Using MACE 0.3.16 with MACE-MPA-0, Young's modulus and longitudinal speed of sound were calculated for 14 crystals of three elements. The table gives the results.

\begin{tabular}{lrrr}
\hline
crystal & structure & Young's modulus (GPa) & longitudinal speed of sound (km/s) \\
\hline
BaAgBi & P6\_3/mmc & 48.0 & 2.723 \\
FeNi2Pt & Pmm2 & 250.6 & 5.284 \\
NbGeO4 & Cmmm & 240.1 & 7.421 \\
TiTaNb2 & P4mm & 35.5 & 3.970 \\
AuRhSn2 & P-3m1 & 78.0 & 3.631 \\
Ga2SbP & P-4m2 & 82.0 & 4.609 \\
WMoN2 & P3m1 & 143.6 & 5.019 \\
RbBiSe2 & R-3m & 43.8 & 3.067 \\
Ga4SiPb & R3m & 18.0 & 2.749 \\
RhIrW6 & Pm-3 & 286.6 & 5.063 \\
Co4NiSi10 & R-3m & 183.8 & 7.571 \\
ZrCdO3 & R32 & 96.2 & 5.407 \\
Co4Ni5Mo3 & P4/mmm & 235.4 & 5.800 \\
NaW2S4 & P2/m & 75.6 & 3.587 \\
\hline
\end{tabular}

Of all entries, RhIrW6 has the highest Young's modulus (286.6 GPa) and Ga4SiPb the lowest (18.0 GPa). The Young's modulus mostly follows the longitudinal speed of sound: the higher the one, the higher the other, with some exceptions.

Compare Co4NiSi10 with RhIrW6. The longitudinal speed of sound of Co4NiSi10 is 7.571 km/s, that of RhIrW6 5.063 km/s, and yet the Young's modulus of Co4NiSi10 (183.8 GPa) is lower than that of RhIrW6 (286.6 GPa). Here too the tendency breaks down. With 3.970 km/s, TiTaNb2 has a higher longitudinal speed of sound than BaAgBi (2.723 km/s). Its Young's modulus of 35.5 GPa is nonetheless lower than the 48.0 GPa found for BaAgBi. Similar longitudinal speed of sound, different Young's modulus: WMoN2 has 5.019 km/s and 143.6 GPa, RhIrW6 has 5.063 km/s and 286.6 GPa. Splitting the table, the 3 crystals that contain nickel give a mean Young's modulus of 223.3 GPa, and the remaining ones 104.3 GPa.